Here you will find calculated values of the volume per atom and band gap for 11 crystals of space group P-43m that contain tellurium. The calculations were done with PBE in Quantum ESPRESSO.

```json
[
  {"crystal": "Y4Sb2Te3", "volume per atom (Å³)": 40.97, "band gap (eV)": 0.000},
  {"crystal": "Hg4Te3Se", "volume per atom (Å³)": 35.41, "band gap (eV)": 0.000},
  {"crystal": "Cd4Te3Se", "volume per atom (Å³)": 34.69, "band gap (eV)": 0.453},
  {"crystal": "SrLi3InTe4", "volume per atom (Å³)": 34.50, "band gap (eV)": 0.913},
  {"crystal": "Hg4TeSe3", "volume per atom (Å³)": 32.27, "band gap (eV)": 0.000},
  {"crystal": "SrLi3GaTe4", "volume per atom (Å³)": 32.08, "band gap (eV)": 0.664},
  {"crystal": "Cd4TeSe3", "volume per atom (Å³)": 31.40, "band gap (eV)": 0.393},
  {"crystal": "Zn4Te3Se", "volume per atom (Å³)": 27.92, "band gap (eV)": 0.946},
  {"crystal": "Be3HgTe4", "volume per atom (Å³)": 25.96, "band gap (eV)": 0.922},
  {"crystal": "Zn4TeSe3", "volume per atom (Å³)": 24.99, "band gap (eV)": 0.943},
  {"crystal": "Zn4TeS3", "volume per atom (Å³)": 22.32, "band gap (eV)": 1.209}
]
```

Crystals with a larger band gap mostly have a smaller volume per atom, though not in every case. Compare SrLi3InTe4 with Cd4TeSe3. Although SrLi3InTe4 has the larger band gap (0.913 eV, against 0.393 eV for Cd4TeSe3), its volume per atom of 34.50 Å³ is larger than the 31.40 Å³ of Cd4TeSe3.